For 13 films that contain arsenic, the band gap and mean nearest-neighbour distance were calculated with r2SCAN, using VASP 6.6.1, and are summarised in the table.

| crystal | crystal structure | film | band gap (eV) | mean nearest-neighbour distance (Å) |
|---|---|---|---|---|
| GaAs(0001) | R-3m | 13.3 Å | 0.00 | 2.448 |
| NiAs2(100) | Pnnm | 7.1 Å | 0.00 | 2.286 |
| BAs(110) | zinc blende | 22.0 Å | 0.52 | 2.057 |
| LuZnCuAs2(11-20) | P3m1 | 8.1 Å | 0.79 | 2.498 |
| Al3AsPN(11-20) | P3m1 | 5.5 Å | 0.98 | 2.101 |
| GaInAs2(100) | Pmn2_1 | 16.5 Å | 1.03 | 2.489 |
| B5SbAs4(11-20) | R3m | 3.4 Å | 1.41 | 1.994 |
| Al5As3P2(11-20) | R3m | 7.9 Å | 1.58 | 2.378 |
| Al4SbAs2P(11-20) | P3m1 | 8.2 Å | 1.64 | 2.416 |
| Al4GaAsP4(010) | Cm | 7.8 Å | 1.66 | 2.338 |
| Al3GaBiAs3(11-20) | R3m | 4.1 Å | 1.94 | 2.433 |
| AlCdAsSe(11-20) | R3m | 8.2 Å | 2.08 | 2.457 |
| Al2AsP(110) | Pmn2_1 | 3.4 Å | 3.04 | 2.310 |

The mean nearest-neighbour distance is largest for LuZnCuAs2(11-20), with 2.498 Å, and smallest for B5SbAs4(11-20), with 1.994 Å. For the crystals listed, the mean nearest-neighbour distance shows no clear dependence on the band gap.